**Crystals of three elements, band gap, formation energy and density**

For 12 crystals of three elements, the table gives the band gap, formation energy and density as calculated with PBE+D3 in GPAW. The mean atomic mass is not a calculated result. It follows from the formula.

```json
[
  {"crystal": "ZnGeN2 (R3m)", "band gap (eV)": 0.000, "mean atomic mass (u)": 42, "formation energy (eV/atom)": -0.07, "density (g/cm³)": 5.8},
  {"crystal": "MgSnN2 (R3m)", "band gap (eV)": 0.000, "mean atomic mass (u)": 43, "formation energy (eV/atom)": -0.31, "density (g/cm³)": 5.0},
  {"crystal": "Ga3InN4 (P-43m)", "band gap (eV)": 0.870, "mean atomic mass (u)": 48, "formation energy (eV/atom)": -0.31, "density (g/cm³)": 6.1},
  {"crystal": "ZnSnN2 (R3m)", "band gap (eV)": 0.000, "mean atomic mass (u)": 53, "formation energy (eV/atom)": 0.08, "density (g/cm³)": 6.4},
  {"crystal": "Zn4SeS3 (P-43m)", "band gap (eV)": 1.874, "mean atomic mass (u)": 55, "formation energy (eV/atom)": -0.84, "density (g/cm³)": 4.5},
  {"crystal": "Ga3InP4 (P-43m)", "band gap (eV)": 1.130, "mean atomic mass (u)": 56, "formation energy (eV/atom)": -0.38, "density (g/cm³)": 4.2},
  {"crystal": "Na3I2Cl (P-3m1)", "band gap (eV)": 3.435, "mean atomic mass (u)": 60, "formation energy (eV/atom)": -1.66, "density (g/cm³)": 3.4},
  {"crystal": "GaInS2 (P-6m2)", "band gap (eV)": 0.978, "mean atomic mass (u)": 62, "formation energy (eV/atom)": -0.66, "density (g/cm³)": 4.2},
  {"crystal": "Ga3InAs4 (P-43m)", "band gap (eV)": 0.000, "mean atomic mass (u)": 78, "formation energy (eV/atom)": -0.32, "density (g/cm³)": 5.2},
  {"crystal": "AlIn2As3 (P3m1)", "band gap (eV)": 0.163, "mean atomic mass (u)": 80, "formation energy (eV/atom)": -0.31, "density (g/cm³)": 5.0},
  {"crystal": "Ga3InSb4 (P-43m)", "band gap (eV)": 0.000, "mean atomic mass (u)": 101, "formation energy (eV/atom)": -0.15, "density (g/cm³)": 5.5},
  {"crystal": "CsPbI3 (cubic perovskite)", "band gap (eV)": 1.316, "mean atomic mass (u)": 144, "formation energy (eV/atom)": -1.31, "density (g/cm³)": 4.7}
]
```

In most cases, a crystal whose band gap is larger has a lower formation energy. Ga3InN4 and Ga3InAs4 run against this tendency. Ga3InN4 has the larger band gap, 0.870 eV against 0.000 eV, but its formation energy, −0.31 eV/atom, is higher than the −0.32 eV/atom of Ga3InAs4.